**Crystals that contain tungsten and their mean nearest-neighbour distance, formation energy and effective hole mass**

The table below lists 19 crystals that contain tungsten with their mean nearest-neighbour distance, formation energy and effective hole mass. All values were calculated with r2SCAN+rVV10 in the unnamed code.

```
crystal,structure,mean nearest-neighbour distance (Å),formation energy (eV/atom),hole mass (mₑ)
W2MoTe6,P3m1,2.72,-0.153,1.31
WMoTe4,Cm,2.72,-0.192,1.37
W2Te3Se,P-6m2,2.68,-0.190,0.59
W2Te3Se,P-3m1,2.66,-0.191,0.64
W2Te3S,Cm,2.56,-0.277,1.36
W4TeSe7,Cm,2.55,-0.538,0.90
WMo3Te5S3,Cm,2.53,-0.516,1.91
WMo3Se8,P-6m2,2.53,-0.721,0.97
W3Te2S4,P1,2.47,-0.674,0.93
W3MoS8,P-6m2,2.41,-1.013,0.71
W4S3O5,Cm,2.11,-1.623,0.62
CaWPb2O6,I4/m,2.09,-2.205,0.75
W3MoO8,P-6m2,2.03,-2.088,0.50
Na4WMoO8,F-43m,1.94,-2.308,6.97
W2MoO9,Cmmm,1.90,-2.172,1.86
MnWO4,P2/c,1.88,-2.346,1.02
ZrWO5,C2,1.88,-2.865,2.83
WMo3O12,P4,1.80,-2.131,1.11
WMoO6,Pmn2_1,1.77,-2.164,1.73
```

Crystals with a larger mean nearest-neighbour distance tend to have a higher formation energy as well, though not in every case. Not every pair follows this. For Na4WMoO8 the mean nearest-neighbour distance is 1.94 Å and the formation energy is −2.308 eV/atom. For WMo3O12 they are 1.80 Å and −2.131 eV/atom. So the larger mean nearest-neighbour distance here comes with the lower formation energy. We see the same kind of exception with MnWO4 and WMoO6. With 1.88 Å, MnWO4 has a larger mean nearest-neighbour distance than WMoO6 at 1.77 Å, but MnWO4 has a formation energy of −2.346 eV/atom, which is lower than the −2.164 eV/atom found for WMoO6.